In the unnamed code, we ran HSE06 calculations on 14 crystals that contain aluminium. The table holds the resulting density, mean nearest-neighbour distance and formation energy.

```
crystal        structure  density (g/cm³)  mean nearest-neighbour distance (Å)  formation energy (eV/atom)
AlP             P6_3/mmc             2.45                               2.3373                       −0.42
Li3AlGa2O6            Cm             3.71                               1.7913                       −2.12
Al2AsP             P-3m1             3.92                               2.5562                       −0.37
Al2Co       antifluorite             4.29                               2.4206                       −0.08
AlAs           NiAs type             4.70                               2.6214                       −0.33
Al4SbAs3           Pm-3m             4.84                               2.6909                       −0.15
Al2Ge3              Fmmm             5.09                               2.7523                        0.28
Al4Sb3As           Pm-3m             5.16                               2.8041                       −0.01
AlSb                Cmcm             5.28                               2.7750                       −0.02
SrZrAl2O6            R32             5.37                               1.9536                       −3.11
BaHfAl2O6            R32             7.20                               1.9893                       −2.96
AlCuPd2           I4/mmm             9.21                               2.6245                       −0.79
AlCuRu2          Heusler             9.43                               2.5577                       −0.07
AlCuPt2           I4/mmm            14.49                               2.6376                       −0.86
```

If you compare the mean nearest-neighbour distance and the formation energy column, you will see that a larger mean nearest-neighbour distance mostly goes with a higher formation energy. One exception is AlCuPt2, whose mean nearest-neighbour distance of 2.6376 Å is larger than the 2.4206 Å of Al2Co, whilst its formation energy, −0.86 eV/atom, is lower than −0.08 eV/atom. If you split the table into the 3 crystals that contain oxygen and the rest, the mean formation energy is −2.73 eV/atom for the first group and −0.26 eV/atom for the second. Of all crystals in the table, Al2Ge3 has the highest formation energy (0.28 eV/atom), and SrZrAl2O6 has the lowest formation energy (−3.11 eV/atom).